I used UPET 0.3.1 with PET-OMat-S to calculate the volume per atom and maximum zone-centre phonon frequency without LO shift of 10 crystals that contain titanium. The table collects the results.

| crystal | structure | volume per atom (Å³) | max. phonon at Γ, no LO shift (cm⁻¹) |
|---|---|---|---|
| TiNbAl3Ni3 | R3m | 13.800 | 324.4 |
| TiBrCl | P4/nmm | 22.773 | 221.5 |
| HfTiAl3C4 | P-6m2 | 11.378 | 836.4 |
| TiSi3C4 | P3m1 | 11.191 | 846.1 |
| TiNbAl2Ru4 | P4/mmm | 14.490 | 350.6 |
| Y2TiAlO6 | Fm-3m | 11.011 | 819.4 |
| TiIr6SiGe5 | P-6m2 | 15.902 | 420.6 |
| Ti2TaCo3 | Cm | 13.670 | 314.6 |
| Sr2ZrTiO6 | P4/mmm | 13.394 | 795.6 |
| Ti3Co3SiGe2 | P-6 | 13.521 | 405.1 |

I find that a higher maximum zone-centre phonon frequency without LO shift usually goes with a smaller volume per atom here. I note TiIr6SiGe5 and Ti2TaCo3 as one departure from the rule. The maximum zone-centre phonon frequency without LO shift of TiIr6SiGe5 (420.6 cm⁻¹) is higher than that of Ti2TaCo3 (314.6 cm⁻¹), and still its volume per atom, 15.902 Å³, is larger than 13.670 Å³.